Computed density of states near the Fermi level, work function and mean nearest-neighbour distance of single layers

The table lists the density of states near the Fermi level, work function and mean nearest-neighbour distance of 7 single layers. All values were calculated with optB86b-vdW in VASP 6.6.1.

| crystal | DOS within 0.2 eV of the Fermi level (states/eV per atom) | work function (eV) | mean nearest-neighbour distance (Å) |
|---|---|---|---|
| WTe2 | 0.16 | 4.583 | 2.73 |
| TiSnSe3S | 0.20 | 5.833 | 2.54 |
| HfTeSe | 0.20 | 4.899 | 2.74 |
| ReSnSe2S2 | 0.22 | 5.441 | 2.48 |
| GeSe2 | 0.32 | 5.717 | 2.59 |
| VMoS4 | 0.54 | 6.104 | 2.36 |
| TaTe2 | 0.72 | 4.582 | 2.80 |

TaTe2 came out with the largest mean nearest-neighbour distance (2.80 Å), while VMoS4 had the smallest (2.36 Å). In most pairs of crystals, the one with the larger work function had the smaller mean nearest-neighbour distance. An example that did not follow was TiSnSe3S against ReSnSe2S2. The work function was 5.833 eV for TiSnSe3S and 5.441 eV for ReSnSe2S2, yet the mean nearest-neighbour distance of TiSnSe3S (2.54 Å) was larger than that of ReSnSe2S2 (2.48 Å).